# Calculated electron affinity, ionisation energy and minimum direct gap of films with (11-20) faces

Listed below are the electron affinity, ionisation energy and minimum direct gap of 14 films with (11-20) faces, each computed at the PBE+D3 level with CP2K 2026.2. All crystal structures had been relaxed with PBEsol before these calculations.

| crystal | crystal structure | film | electron affinity (eV) | ionisation energy (eV) | minimum direct gap (eV) |
|---|---|---|---|---|---|
| CsBrF6(11-20) | R-3 | 11.9 Å | 4.3 | 8.237 | 3.89 |
| CdO(11-20) | wurtzite | 3.6 Å | 4.7 | 6.014 | 1.40 |
| ZnS(11-20) | R3m | 7.6 Å | 3.3 | 6.010 | 2.75 |
| Al2GaN3(11-20) | P3m1 | 7.8 Å | 3.4 | 5.511 | 2.11 |
| Zn3Cd2Te2S3(11-20) | R3m | 8.2 Å | 3.7 | 5.368 | 1.63 |
| Al2AsP(11-20) | R3m | 5.9 Å | 5.1 | 5.364 | 0.28 |
| Al2PN(11-20) | R3m | 5.2 Å | 4.4 | 5.225 | 0.85 |
| InAlN2(11-20) | P3m1 | 5.0 Å | 4.4 | 5.127 | 0.76 |
| AlGaAsN(11-20) | R3m | 7.1 Å | 4.5 | 4.971 | 0.47 |
| Ga3Sb2As(11-20) | P3m1 | 4.2 Å | 3.8 | 4.913 | 1.42 |
| SiGe2Sn(11-20) | R3m | 6.2 Å, H-capped | 3.4 | 4.698 | 1.44 |
| Ge3Sn(11-20) | R3m | 6.3 Å, H-capped | 3.6 | 4.694 | 1.43 |
| SiGe3Sn2(11-20) | P3m1 | 6.3 Å, H-capped | 3.2 | 4.393 | 1.45 |
| Mg2ZnO3(11-20) | P-3m1 | 4.5 Å | 3.8 | 4.173 | 0.39 |

The electron affinity ranged from 3.2 eV for SiGe3Sn2(11-20) to 5.1 eV for Al2AsP(11-20). On the whole, the minimum direct gap and the electron affinity moved in opposite directions: crystals whose minimum direct gap was larger mostly had a smaller electron affinity. The trend was broken by CsBrF6(11-20) and SiGe2Sn(11-20): although the minimum direct gap was larger for CsBrF6(11-20) (3.89 eV) than for SiGe2Sn(11-20) (1.44 eV), the electron affinity of CsBrF6(11-20) was larger, at 4.3 eV against 3.4 eV. An additional deviation was observed between CdO(11-20) and Mg2ZnO3(11-20). Compared with Mg2ZnO3(11-20), CdO(11-20) showed a larger minimum direct gap (1.40 eV against 0.39 eV), while its electron affinity was larger (4.7 eV against 3.8 eV).